**Density of states near the Fermi level and Fermi velocity in crystals of four elements**

I calculated the density of states near the Fermi level and Fermi velocity of 18 crystals of four elements with PBEsol, using FLEUR, and the table lists the results. The structures used here had been relaxed beforehand with r2SCAN, not with the method of the calculations themselves.

```
crystal	DOS within 0.2 eV of the Fermi level (states/eV per atom)	mean Fermi velocity (×10⁵ m/s)
BSbAsP (R3m)	0.2	12.6
InNiAgAu (F-43m)	0.4	8.3
NaGaTeSe (P4mm)	0.4	7.4
GaAuTeSe (P4mm)	0.5	6.8
ZrNbCN (R3m)	0.3	6.6
ZrTiCN (P4/mmm)	0.3	6.1
IrRuWMo (Pmmm)	0.8	6.0
AlRhRuMo (P4mm)	0.7	4.8
CoIrRuW (Pmmm)	0.5	4.7
TaAlRhRu (P4mm)	0.6	4.3
CuIrWMo (Pmm2)	0.7	4.0
TiNbSiGe (Cmm2)	0.5	4.0
NbCoIrRu (Pmmm)	0.9	3.9
HgPbTeSe (R3m)	0.2	3.8
CoCuAgSn (Pmmm)	0.7	3.6
NbVSiC (R3m)	0.9	3.4
CoNiCuIr (P3m1)	1.1	2.8
TiIrRuW (P4mm)	1.0	2.8
```

On the whole, the density of states near the Fermi level is lower where the Fermi velocity is higher. The tendency does not hold for IrRuWMo and HgPbTeSe: with 6.0 ×10⁵ m/s the Fermi velocity of IrRuWMo is higher than the 3.8 ×10⁵ m/s of HgPbTeSe, while the density of states near the Fermi level of IrRuWMo, 0.8 states/eV per atom, is higher than that of HgPbTeSe, 0.2 states/eV per atom. ZrTiCN and IrRuWMo have nearly the same Fermi velocity, 6.1 ×10⁵ m/s and 6.0 ×10⁵ m/s, but clearly different densities of states near the Fermi level: 0.3 states/eV per atom and 0.8 states/eV per atom.